**Crystals that contain tungsten: elastic constant C12 and formation energy**

Consider 10 crystals that contain tungsten. For each of them, elastic constant C12 and formation energy were calculated with PET-MAD-S 1.6, using UPET, and the results are collected in the table.

| crystal | C12 (GPa) | formation energy (eV/atom) |
|---|---|---|
| WSiC2 (R3m) | 137 | 0.213 |
| Nb2W3 (I4/mmm) | 119 | −0.020 |
| W2MoSi3Ge3 (I4mm) | 110 | −0.137 |
| Hf3W2C5 (I-4m2) | 129 | −0.155 |
| VWC (I-4m2) | 179 | −0.244 |
| V3WC4 (P-3m1) | 48 | −0.278 |
| VW2N3 (R32) | 224 | −0.644 |
| HfWN2 (P-6) | 205 | −1.067 |
| ZrWN2 (P-6) | 201 | −1.075 |
| K2AgWCl6 (Fm-3m) | 20 | −1.212 |

The elastic constant C12 ranges from 20 GPa for K2AgWCl6 up to 224 GPa for VW2N3. Plotted against each other, elastic constant C12 and formation energy would show no clear trend in this table. If only the 3 crystals that contain nitrogen are taken, the mean elastic constant C12 is 210 GPa. Without them it is 106 GPa.